## Crystals of space group Fm-3m that contain potassium: calculated lattice parameter a and band gap

Below are 8 crystals of space group Fm-3m that contain potassium with their lattice parameter a and band gap, as calculated using VASP with SCAN. Mean atomic mass in the table comes from the chemical formula, not from the calculations.

| crystal | a (Å) | band gap (eV) | mean atomic mass (u) |
|---|---|---|---|
| KB3H3 | 8.74 | 5.3 | 10.65 |
| K3ScCl6 | 10.75 | 4.6 | 37.50 |
| K3Bi | 8.59 | 0.6 | 81.57 |
| CsK3 | 11.06 | 0.0 | 62.55 |
| K3Sb | 8.44 | 1.3 | 59.76 |
| Cs3K | 11.96 | 0.0 | 109.46 |
| KYSn2O6 | 8.04 | 2.4 | 46.14 |
| KLaTa2O6 | 8.03 | 0.0 | 63.59 |

By and large, band gap decreases as mean atomic mass increases across these crystals. Against the tendency, K3Bi shows a higher mean atomic mass than CsK3 (81.57 u vs. 62.55 u), while its band gap is larger (0.6 eV vs. 0.0 eV).